## Table: band gap and effective electron mass for crystals that contain lead

The table below gives the band gap and effective electron mass of 11 crystals that contain lead, all calculated with r2SCAN in the unnamed code.

| crystal | structure | band gap (eV) | electron mass (mₑ) |
|---|---|---|---|
| Zr2Pb3O7 | I4/mmm | 2.5 | 0.43 |
| BaCaWPbO6 | I-4 | 3.1 | 0.89 |
| CdPbSe2 | R-3m | 0.6 | 0.19 |
| Si4PbC5 | P3m1 | 0.4 | 0.39 |
| Ti2Pb3O7 | I4/mmm | 1.8 | 0.72 |
| Ba2TiPbO6 | P4mm | 1.4 | 0.43 |
| Pb8Te4Se3S | I4/mmm | 0.4 | 0.17 |
| SiSnPb2O8 | Immm | 0.4 | 0.15 |
| Hf2Pb3O7 | I4/mmm | 2.5 | 0.42 |
| Ba3Hf2PbO9 | P4/mmm | 1.3 | 0.35 |
| Zn3PbS4 | P3m1 | 1.0 | 0.70 |

BaCaWPbO6 has the largest effective electron mass in the table (0.89 mₑ). The smallest effective electron mass belongs to SiSnPb2O8 (0.15 mₑ). Crystals with a larger band gap mostly have a larger effective electron mass as well, though not without exceptions.

Hf2Pb3O7 and Zn3PbS4 go against this. The band gap of Hf2Pb3O7 is larger (2.5 eV against 1.0 eV), but its effective electron mass is smaller (0.42 mₑ against 0.70 mₑ). With one element replaced by the next down its group, the effective electron mass falls throughout: Ti2Pb3O7 0.72 mₑ, Zr2Pb3O7 0.43 mₑ, Hf2Pb3O7 0.42 mₑ.